The table lists the density of states near the Fermi level and density of 10 crystals of space group I4/mmm that contain antimony, as calculated with PBEsol in the unnamed code. The mean atomic mass is derived from the chemical formula rather than from the calculations.

<table>
<tr><th>crystal</th><th>mean atomic mass (u)</th><th>DOS within 0.2 eV of the Fermi level (states/eV per atom)</th><th>density (g/cm³)</th></tr>
<tr><td>InAu3Sb2</td><td>158.21</td><td>0.43</td><td>11.666</td></tr>
<tr><td>InCu4Sn2Sb</td><td>91.02</td><td>0.44</td><td>7.925</td></tr>
<tr><td>InAg4Sn2Sb</td><td>113.19</td><td>0.46</td><td>8.234</td></tr>
<tr><td>BaWSb2</td><td>141.17</td><td>0.48</td><td>8.485</td></tr>
<tr><td>Ni4Sn2BiSb</td><td>100.37</td><td>0.65</td><td>9.322</td></tr>
<tr><td>Ni4AgSn2Sb</td><td>87.73</td><td>0.67</td><td>8.695</td></tr>
<tr><td>Zr2Sb</td><td>101.40</td><td>0.72</td><td>7.684</td></tr>
<tr><td>BaCrSb2</td><td>108.21</td><td>0.73</td><td>6.303</td></tr>
<tr><td>La2Sb</td><td>133.19</td><td>1.33</td><td>7.062</td></tr>
<tr><td>LaScSb</td><td>101.88</td><td>1.47</td><td>6.120</td></tr>
</table>

In general, the density is lower where the density of states near the Fermi level is higher. An exception is seen for Ni4Sn2BiSb and InCu4Sn2Sb: Ni4Sn2BiSb has the higher density of states near the Fermi level of the two (0.65 states/eV per atom against 0.44 states/eV per atom), yet its density is higher (9.322 g/cm³ against 7.925 g/cm³). Averaged over the 3 crystals that contain indium, the density of states near the Fermi level is 0.44 states/eV per atom. The remaining crystals average 0.86 states/eV per atom. LaScSb shows the highest density of states near the Fermi level of the table and InAu3Sb2 the lowest.